**Results for crystals of space group P3m1 that contain nitrogen (volume per atom and density)**

What follows are calculated volume per atom and density for 15 crystals of space group P3m1 that contain nitrogen. I did the calculations in UPET 0.3.1 at the PET-OMAD-S level. The column with the mean atomic mass is taken from the formula, not from the calculations.

| crystal | volume per atom (Å³) | mean atomic mass (u) | density (g/cm³) |
|---|---|---|---|
| Al2GaAs2N | 18.24 | 48 | 4.363 |
| Ga3In3As2N4 | 16.95 | 63 | 6.201 |
| YAlIn2N4 | 14.80 | 50 | 5.631 |
| InPN2 | 14.03 | 43 | 5.142 |
| ZrZnN2 | 12.04 | 46 | 6.363 |
| MgGeN2 | 11.99 | 31 | 4.328 |
| YAlInN3 | 11.69 | 45 | 6.455 |
| GaB2SbN2 | 11.68 | 40 | 5.713 |
| GaIn4B3N8 | 11.28 | 42 | 6.196 |
| Hf2TiCN2 | 10.99 | 74 | 11.201 |
| Ta3Nb5N8 | 10.66 | 70 | 10.900 |
| HfTaWN3 | 10.55 | 98 | 15.353 |
| Nb2Mo2CN3 | 10.38 | 54 | 8.629 |
| Ti2NbW3N6 | 9.91 | 69 | 11.503 |
| GaBN2 | 8.58 | 27 | 5.249 |

I get the highest density for HfTaWN3 (15.353 g/cm³) and the lowest density for MgGeN2 (4.328 g/cm³). As far as I can see, density and mean atomic mass tend to rise together here. One case that goes against this is GaB2SbN2 and Al2GaAs2N: GaB2SbN2 has the higher density of the two (5.713 g/cm³ against 4.363 g/cm³), yet its mean atomic mass of 40 u is lower than the 48 u of Al2GaAs2N. I should explain why Al2GaAs2N is less dense than GaB2SbN2 when its atoms are heavier. Its volume per atom is 18.24 Å³, compared with 11.68 Å³ for GaB2SbN2, and that outweighs the extra mass. If I take only the 3 crystals that contain niobium, the density averages 10.344 g/cm³. The others average 6.850 g/cm³.